This log entry collects the density and volume per atom of 10 crystals of space group C2/m, calculated at the PBE+D3(BJ) level in VASP 6.6.1. The column for mean atomic mass is fixed by each formula and was not calculated.

| crystal | density (g/cm³) | volume per atom (Å³) | mean atomic mass (u) |
|---|---|---|---|
| Hg | 13 | 26 | 201 |
| NbTe2 | 8 | 25 | 116 |
| Sb | 7 | 28 | 122 |
| InSe | 6 | 26 | 97 |
| I | 5 | 40 | 127 |
| MnO2 | 4 | 11 | 29 |
| NaI4 | 4 | 40 | 106 |
| HgH4C4N2Cl2 | 3 | 13 | 27 |
| Sc | 3 | 23 | 45 |
| BN | 2 | 9 | 12 |

Crystals with a higher mean atomic mass tend to have a larger volume per atom as well, though not in every case. Compared with NaI4, Hg has a higher mean atomic mass, 201 u against 106 u, and nevertheless a smaller volume per atom, 26 Å³ against 40 Å³.